Calculated Debye temperature and Young's modulus of crystals that contain bismuth

Calculations with PBEsol in the unnamed plane-wave code give the Debye temperature and Young's modulus for the 10 crystals that contain bismuth in the table below.

```
crystal,structure,elastic Debye temperature (K),Young's modulus (GPa)
Ni2SnBi,P-6m2,283,134.09
V2Fe2BiSb,P-4m2,290,122.29
V4Fe4Bi3Sb,P-43m,240,90.97
YBi,rock salt,212,82.59
LaBi2ClO4,P4/mmm,249,77.31
NaBiO3,C2/m,266,62.45
BaCaLi2Bi2,P-3m1,227,62.33
InBiS3,R3c,193,43.73
GaIn2Bi3,I-4m2,147,39.76
Sr2NbBiO6,Amm2,189,29.19
```

The Young's modulus ranges from 29.19 GPa for Sr2NbBiO6 up to 134.09 GPa for Ni2SnBi. As a rule of thumb, a higher Young's modulus goes with a higher Debye temperature in this table, with some exceptions. V4Fe4Bi3Sb and NaBiO3 go against this. Although V4Fe4Bi3Sb has the higher Young's modulus of the two (90.97 GPa and 62.45 GPa), its Debye temperature of 240 K is lower than the 266 K of NaBiO3.